The table lists band gap and mean nearest-neighbour distance for 8 crystals that contain magnesium, calculated with r2SCAN in VASP.

```
crystal     structure  band gap (eV)  mean nearest-neighbour distance (Å)
MgAu3        P6_3/mmc          0.000                               2.8716
MgZnAu6        P4/mmm          0.000                               2.8662
MgGaCu2         I-4m2          0.000                               2.6686
Mg3PbSe4        Pm-3m          0.000                               2.8546
MgZnSn2As4      I-42m          0.211                               2.5198
Mg3PbS4           R3m          1.754                               2.4948
MgC2         P4_2/mnm          2.881                               1.5505
Mg4Se3S         P-43m          3.405                               2.5074
```

In general, where the band gap is larger, the mean nearest-neighbour distance is smaller. The tendency does not hold for Mg4Se3S compared with Mg3PbS4. Although the band gap of Mg4Se3S is larger (3.405 eV against 1.754 eV), its mean nearest-neighbour distance, 2.5074 Å, is larger than the 2.4948 Å of Mg3PbS4.